Band gaps of crystals of space group Cm that contain oxygen

This table holds calculated band gaps for 17 crystals of space group Cm that contain oxygen. The method is HSE06, and the program is VASP. Structure relaxation was done separately, with r2SCAN. The mean atomic mass is not a calculated result. It follows from the formula. Some of these crystals exist only on paper, and calculations like these do not tell whether all of them can be made.

```
crystal	mean atomic mass (u)	band gap (eV)
LaLu5Sc2O12	64.8	5.394
LaLu5Al2O12	63.0	5.657
Ta3NbO10	56.8	3.308
ZrHf2GeO8	54.1	5.430
ZrHf2TiO8	52.0	4.439
Sc2Cd3SnO8	48.1	2.404
HfIn4Si2GeO14	45.0	4.233
ZrHfTi2O8	41.1	4.277
LaY2Sc3O9	39.7	4.909
HfGa4Si2GeO14	36.8	4.788
Zr2TiGeO8	35.9	4.782
Sc3InO6	34.6	5.206
Zr2SiGeO8	34.3	5.242
ScNb2AlO8	32.1	4.831
NbVO5	32.0	3.072
HfAl4Si2GeO14	29.1	5.867
ZrSi2GeO8	29.0	5.587
```

The band gap ranges from 2.404 eV for Sc2Cd3SnO8 up to 5.867 eV for HfAl4Si2GeO14. No clear link between the mean atomic mass and the band gap shows up in these rows. The 3 crystals that contain niobium have a mean band gap of 3.737 eV. The others average 4.872 eV.